Below are 7 crystals that contain tin with their effective electron mass, band gap and effective hole mass. The values come from calculations with PBEsol, run in CP2K. The mean atomic mass is fixed by the formula. It is not an output of the calculations.

```
crystal             mean atomic mass (u)  electron mass (mₑ)  band gap (eV)  hole mass (mₑ)
Si4GeSnN8 (Pm)                        30               0.433          2.919           1.416
SnC2O6 (C2)                           27               0.660          2.804           2.025
BaSrTiSnO6 (F-43m)                    49               0.448          2.733           1.104
CsSnBrCl2 (P4/mmm)                    80               0.119          0.514           0.070
SiGe2SnO8 (P-1)                       35               0.218          1.236           1.430
ZrSi2GeSn2N8 (Pm)                     41               0.288          1.471           1.239
CsSnIBrCl (Pmm2)                      99               0.327          0.911           0.314
```

At 2.919 eV, the band gap of Si4GeSnN8 is the largest here. The band gap of CsSnBrCl2, 0.514 eV, is the smallest. Crystals with a larger effective electron mass mostly have a larger band gap too. An exception is SnC2O6. It has a larger effective electron mass than Si4GeSnN8 (0.660 mₑ and 0.433 mₑ), yet a smaller band gap (2.804 eV and 2.919 eV). PBEsol usually gives band gaps smaller than the measured ones.